Crystals of space group R3m that contain arsenic: elastic constant C13, shear modulus and maximum zone-centre phonon frequency without LO shift

Listed here are elastic constant C13, shear modulus and maximum zone-centre phonon frequency without LO shift for 9 crystals of space group R3m that contain arsenic. They were obtained from calculations with GPAW at the PBEsol level.

```
crystal,C13 (GPa),shear modulus (GPa),"max. phonon at Γ, no LO shift (cm⁻¹)"
K4ZnAsP,7.9,8.5,395.45
Al2SbAs,33.2,33.1,356.52
In2AsP,34.3,29.2,303.92
GaBSbAs,35.3,57.3,607.62
BeGeAsP,36.5,51.1,548.57
GaAlAs2,36.9,40.4,358.05
Al2AsP,42.5,42.3,416.94
InBAsP,49.1,45.7,713.10
AlBAsN,52.5,102.6,870.23
```

- There is a tendency for the shear modulus to be higher in crystals whose elastic constant C13 is higher, with some exceptions.
- A counterexample is Al2AsP against GaBSbAs: its elastic constant C13 is higher (42.5 GPa against 35.3 GPa), but its shear modulus of 42.3 GPa is lower than the 57.3 GPa of GaBSbAs.
- The elastic constant C13 ranges from 7.9 GPa for K4ZnAsP to 52.5 GPa for AlBAsN.
- A mean elastic constant C13 of 45.6 GPa is found for the 3 crystals that contain boron, and one of 31.9 GPa for the rest.